# Comparison of crystals that contain nitrogen by band gaps

The table lists band gaps for 16 crystals that contain nitrogen, calculated with r2SCAN in VASP 6.6.1. A prior relaxation with rVV10 supplies the structures used here. The mean atomic mass is not a calculated result. It follows from the formula.

| crystal | structure | mean atomic mass (u) | band gap (eV) |
|---|---|---|---|
| ReBrN | P-6m2 | 93.37 | 0.000 |
| AlN | P-6m2 | 20.49 | 2.414 |
| AlBN2 | Amm2 | 16.45 | 3.445 |
| Fe2P2Br3N3 | Cm | 45.54 | 0.612 |
| BN | P-6m2 | 12.41 | 4.909 |
| MnBrN | P-6m2 | 49.62 | 0.771 |
| AlGaSbN | R3m | 58.12 | 0.000 |
| Ga2InN3 | Fmm2 | 49.38 | 0.307 |
| Al5BN6 | P-62m | 19.15 | 2.683 |
| B2AsN | P-3m1 | 27.64 | 0.000 |
| GaBSbN | R3m | 54.08 | 0.000 |
| GaInSbN | R3m | 80.08 | 0.000 |
| TcBrN | P-6m2 | 63.64 | 0.000 |
| B2PN | P-3m1 | 16.65 | 0.000 |
| AlGa2N3 | Fmm2 | 34.74 | 1.450 |
| Fe2As2Br3N3 | P1 | 54.33 | 0.618 |

A higher mean atomic mass mostly comes with a smaller band gap. Exceptions exist, among them MnBrN and B2PN. The mean atomic mass of MnBrN is higher (49.62 u versus 16.65 u), while its band gap is larger (0.771 eV versus 0.000 eV). Another case: Fe2As2Br3N3 shows a higher mean atomic mass than B2AsN does (54.33 u and 27.64 u), and still its band gap, at 0.618 eV, is larger than the 0.000 eV of B2AsN. Crystals that contain aluminium (5 in the table) average 1.998 eV in band gap, against 0.656 eV for the others. The mean atomic mass hardly separates AlBN2 (16.45 u) from B2PN (16.65 u), yet the band gap does: 3.445 eV for the first, 0.000 eV for the second.